The density of states near the Fermi level and work function tabulated here were calculated for 10 films with (100) faces. The calculations used PBE and were run in GPAW. The crystal structures were relaxed beforehand with PBEsol, a different method from the one used for the values here.

<table>
<tr><th>crystal</th><th>crystal structure</th><th>film</th><th>DOS within 0.2 eV of the Fermi level (states/eV per atom)</th><th>work function (eV)</th></tr>
<tr><td>W2Mo3Si10(100)</td><td>–</td><td>8 Å, W at the surface</td><td>0.6</td><td>4.9</td></tr>
<tr><td>TiIrO4(100)</td><td>Cmmm</td><td>9.6 Å</td><td>0.6</td><td>5.9</td></tr>
<tr><td>Fe2TeSe(100)</td><td>Pmmn</td><td>7.8 Å</td><td>1.1</td><td>4.4</td></tr>
<tr><td>TiSi2(100)</td><td>Fddd</td><td>6.0 Å</td><td>0.7</td><td>4.0</td></tr>
<tr><td>Pd2SiGe(100)</td><td>Pmn2_1</td><td>7.0 Å</td><td>0.3</td><td>4.5</td></tr>
<tr><td>Nb2AsP(100)</td><td>Imm2</td><td>8.4 Å</td><td>0.7</td><td>4.6</td></tr>
<tr><td>PdPtSiGe(100)</td><td>Pmn2_1</td><td>7.1 Å</td><td>0.4</td><td>4.7</td></tr>
<tr><td>ZrNiSi2(100)</td><td>Pmn2_1</td><td>9.6 Å</td><td>0.4</td><td>4.0</td></tr>
<tr><td>Ti2Ga3Si3(100)</td><td>–</td><td>8 Å, Si at the surface</td><td>0.5</td><td>4.4</td></tr>
<tr><td>HfTiGa2As2(100)</td><td>C2</td><td>8.9 Å</td><td>0.6</td><td>4.2</td></tr>
</table>

The density of states near the Fermi level ranges from 0.3 states/eV per atom for Pd2SiGe(100) up to 1.1 states/eV per atom for Fe2TeSe(100). In this table the density of states near the Fermi level and the work function vary without any obvious connection to one another.